This table holds calculated minimum direct gaps for 11 crystals of space group Cc. The method is HSE06@PBE, the program GPAW. Relaxation of the structures was done separately, with PBEsol. The mean atomic mass needs no calculation beyond the formula.

```
crystal	minimum direct gap (eV)	mean atomic mass (u)
In3AsP2	0.96	80
SiSe2	2.92	62
SiS2	3.85	31
SiO2	7.42	20
Al2InN3	3.22	35
Al3As2P	2.36	44
GaBTeO2	1.73	48
BaBrClO6	5.79	39
Al2GaAs3	2.26	58
In2S3	2.52	65
Hf2SiN4	3.69	63
```

The mean atomic mass mostly falls as the minimum direct gap rises: a larger minimum direct gap tends to mean a lower mean atomic mass. Compare Hf2SiN4 with Al3As2P: minimum direct gap 3.69 eV against 2.36 eV, mean atomic mass 63 u against 44 u. The minimum direct gap of Hf2SiN4 is larger, and still its mean atomic mass is higher.